## Volume per atom and density across a set of crystals of space group R-3m

We calculated the volume per atom and density of 13 crystals of space group R-3m with PBE, running the calculations in VASP. The table gathers the results. The mean atomic mass in the table is not a result of the calculations. It follows directly from the chemical formula.

```
crystal,volume per atom (Å³),density (g/cm³),mean atomic mass (u)
GeBr4,37.4,3.48,78.4
Bi6Te,36.9,8.89,197.4
Zn3Bi2,32.6,6.25,122.8
PrScO,24.4,4.58,67.3
TaI,23.6,10.84,153.9
Mg2Cl3,22.9,2.25,31.0
Mg3S2,22.7,2.00,27.4
LuAlAs2,21.0,6.95,87.9
AgPd2,16.0,11.09,106.9
Li3P2,15.2,1.81,16.6
CdH2,13.8,4.57,38.1
Zr3AlN3,13.2,6.18,49.0
Zn2BeO3,10.0,5.20,31.3
```

A crystal with a higher density will, more often than not, also have a higher mean atomic mass. The trend breaks for Zn2BeO3 and GeBr4: Zn2BeO3 has a higher density (5.20 g/cm³, against 3.48 g/cm³ for GeBr4), but the mean atomic mass of Zn2BeO3 is lower, at 31.3 u against 78.4 u.

The lower density of GeBr4 comes from how much room its atoms need. The volume per atom is 37.4 Å³ for GeBr4 against 10.0 Å³ for Zn2BeO3, and this outweighs the heavier atoms of GeBr4. For Zn3Bi2, the density is 6.25 g/cm³ and the mean atomic mass is 122.8 u. For Zr3AlN3, the density is 6.18 g/cm³, close to that of Zn3Bi2, but the mean atomic mass is 49.0 u.